We calculated the formation energy and mean nearest-neighbour distance of 14 crystals that contain silicon with PET-OMat-S+D3(BJ), using UPET 0.3.1, and the results are listed below.

```
crystal          formation energy (eV/atom)  mean nearest-neighbour distance (Å)
MgSiN2 (Pna2_1)                       −1.36                                1.823
Si3N4 (P31c)                          −1.28                                1.731
Zr3Si3N8 (P-6)                        −1.21                                1.834
Si3N4 (I-43d)                         −1.21                                1.745
Zr3SiGe2N8 (C2)                       −0.94                                1.860
Si3GeSn2N8 (Pm)                       −0.53                                1.792
Fe2Si3 (P-4c2)                        −0.51                                2.198
Mg2SiPbP4 (I-4)                       −0.24                                2.360
CdSiN2 (R3m)                          −0.24                                1.837
CrSiTe3 (R-3)                         −0.20                                2.518
Cu4SiCS6 (C2)                         −0.15                                1.996
Si7SnC8 (Cm)                          −0.12                                1.890
Si2AsP (Cm)                           −0.09                                2.300
SiPbC2 (P3m1)                          0.84                                2.004
```

On the whole, a larger mean nearest-neighbour distance goes with a higher formation energy in this table. Expect some exceptions. Not every pair follows this. For CrSiTe3 the mean nearest-neighbour distance is 2.518 Å and the formation energy is −0.20 eV/atom. For SiPbC2 they are 2.004 Å and 0.84 eV/atom. So the larger mean nearest-neighbour distance here comes with the lower formation energy. Among these crystals, CrSiTe3 has the largest mean nearest-neighbour distance (2.518 Å) and Si3N4 (P31c) the smallest (1.731 Å).